**Calculated minimum direct gaps for crystals of space group I-42m**

The table lists minimum direct gaps for 7 crystals of space group I-42m, calculated with r2SCAN+D3(BJ) in VASP. Before these runs, all structures were relaxed using PBE. The mean atomic mass is not a calculated result. It follows from the formula.

```
crystal     minimum direct gap (eV)  mean atomic mass (u)
Zn2InAuSe4                     0.27                    95
Zn2InAgSe4                     0.83                    84
Ga4SbAs3                       0.33                    78
Zn2InCuSe4                     0.58                    78
LiZn2InSe4                     1.85                    71
Ga4As3P                        0.95                    67
LaLuAl2O6                      4.36                    46
```

Of all entries, LaLuAl2O6 has the largest minimum direct gap at 4.36 eV, while Zn2InAuSe4 has the smallest at 0.27 eV. In most cases a higher mean atomic mass comes with a smaller minimum direct gap. The comparison between Zn2InAgSe4 and Ga4SbAs3 breaks the pattern. The mean atomic mass is 84 u for Zn2InAgSe4 and 78 u for Ga4SbAs3, but the minimum direct gap of Zn2InAgSe4, 0.83 eV, is larger than the 0.33 eV found for Ga4SbAs3. Replacing one element by the next one down its group moves the minimum direct gap up at some steps and down at others: Zn2InCuSe4 0.58 eV, Zn2InAgSe4 0.83 eV, Zn2InAuSe4 0.27 eV.